### Calculated density, mean nearest-neighbour distance and formation energy of crystals that contain germanium

For 17 crystals that contain germanium, the table gives the density, mean nearest-neighbour distance and formation energy. These are calculated values, obtained with r2SCAN+rVV10 in VASP 6.6.1. The mean atomic mass is fixed by the composition, so it is given here without any calculation.

```
crystal       structure  density (g/cm³)  mean atomic mass (u)  mean nearest-neighbour distance (Å)  formation energy (eV/atom)
Ge5Sn3            P-43m             5.52                 89.91                               2.5520                        0.04
GeSb4Te7          P-3m1             6.33                121.07                               3.0098                       −0.12
Ge3Sb2Te4Se2        R3m             6.11                102.70                               2.8370                       −0.09
Ge2TeSe          P2_1/m             5.60                 87.96                               2.6289                       −0.10
Si5Ge2C5           P3m1             3.83                 28.81                               1.9106                        0.53
ScCuGe            P-62m             6.24                 60.38                               2.5989                       −0.72
Ge3Sn             P-6m2             5.45                 84.15                               2.4917                        0.05
Ge4Sn4SeS7           P1             4.78                 66.80                               2.4848                       −0.43
HgGeS              P3m1             6.74                101.76                               2.7482                       −0.16
Ge4Te2SeS            Pm             5.36                 82.09                               2.5932                       −0.11
ZrTiGe           P4/nmm             6.38                 70.57                               2.6425                       −0.49
Ge3Sn             P-3m1             5.45                 84.15                               2.4975                        0.06
GeTe               R-3m             5.84                100.11                               2.7508                       −0.07
Ge5PbC2            P3m1             6.11                 74.30                               2.2048                        1.16
GeSnSeS3           P3m1             4.57                 61.08                               2.5235                       −0.38
Ta2Si3Ge           Amm2             9.65                 86.46                               2.6916                       −0.32
GeSnO2             I4mm             6.01                 55.83                               2.0964                       −1.30
```

There is a tendency for the mean nearest-neighbour distance and the mean atomic mass to rise together: crystals with a larger mean nearest-neighbour distance usually have a higher mean atomic mass. One exception: ScCuGe has a larger mean nearest-neighbour distance than Ge3Sn (P-6m2) (2.5989 Å against 2.4917 Å), while its mean atomic mass is lower (60.38 u against 84.15 u). Of all the crystals in the table, GeSb4Te7 has the largest mean nearest-neighbour distance, 3.0098 Å, and Si5Ge2C5 the smallest, 1.9106 Å.